The table that follows gathers 9 crystals of space group Pmn2_1 that contain tin together with their Young's modulus, transverse speed of sound and formation energy. The values are not measured but calculated, with PET-MAD-S 1.6 as implemented in UPET.

| crystal | Young's modulus (GPa) | transverse speed of sound (km/s) | formation energy (eV/atom) |
|---|---|---|---|
| ZrTiSn2 | 124.8 | 2.601 | -0.35 |
| Pd2SiSn | 123.2 | 2.312 | -0.49 |
| Pd2GeSn | 91.0 | 1.884 | -0.45 |
| Ag2PdSn | 76.5 | 1.641 | -0.15 |
| CuAgPdSn | 67.4 | 1.542 | -0.12 |
| CuAg2Sn | 62.9 | 1.540 | 0.09 |
| Ag3Au3Sn2 | 43.2 | 1.107 | 0.02 |
| ZnAg2SnS4 | 41.2 | 1.772 | -0.51 |
| Ag2SiSn | 35.8 | 1.293 | 0.28 |

Of the crystals in the table, Ag2SiSn has the highest formation energy, 0.28 eV/atom, and ZnAg2SnS4 the lowest, -0.51 eV/atom. A higher formation energy goes, in most cases, with a lower transverse speed of sound. I note an exception in ZrTiSn2 and ZnAg2SnS4. Although ZrTiSn2 has a higher formation energy (-0.35 eV/atom) than ZnAg2SnS4 (-0.51 eV/atom), its transverse speed of sound of 2.601 km/s is higher than the 1.772 km/s found for ZnAg2SnS4.